### Table of density of states near the Fermi level, distance to the site's neighbours and change in volume per atom for point defects in crystals that contain germanium

The 9 point defects in crystals that contain germanium below are listed with their density of states near the Fermi level, distance to the site's neighbours and change in volume per atom, computed by PBEsol in GPAW.

| crystal | crystal structure | defect | DOS within 0.4 eV of the Fermi level (states/eV per atom) | mean distance to neighbours (Å) | change in volume (%) |
|---|---|---|---|---|---|
| Si2Ge3Sn | P3m1 | 16.7% Sb | 0.28 | 2.70 | 4.9 |
| Si3Ge7C6 | Cm | 8.33% P | 0.15 | 2.38 | 4.1 |
| WMoSi3Ge | P4mm | 16.7% In, +0.75% biaxial strain in the (001) plane | 0.27 | 2.73 | 3.5 |
| PdPt3Si3Ge | Pm | 16.7% Al | 0.24 | 2.65 | 0.3 |
| SiGe2Pb | R3m | Ga-doped, cell of 28 atoms | 0.16 | 2.51 | 0.1 |
| Ge3C | P-4m2 | 4.17% Ga | 0.11 | 2.13 | 0.0 |
| Si8Ge7C | Amm2 | 14.3% As | 0.14 | 2.40 | -0.3 |
| Si4GeC3 | P-43m | 8.33% H | 0.07 | 2.24 | -0.4 |
| WSiGe | I4mm | 20% V | 0.26 | 2.62 | -1.0 |

Crystals with a higher density of states near the Fermi level tend to have a larger distance to the site's neighbours. An exception is Si2Ge3Sn with 16.7% Sb: its density of states near the Fermi level is higher than that of WMoSi3Ge with 16.7% In (0.28 states/eV per atom against 0.27 states/eV per atom), yet its distance to the site's neighbours is smaller (2.70 Å against 2.73 Å).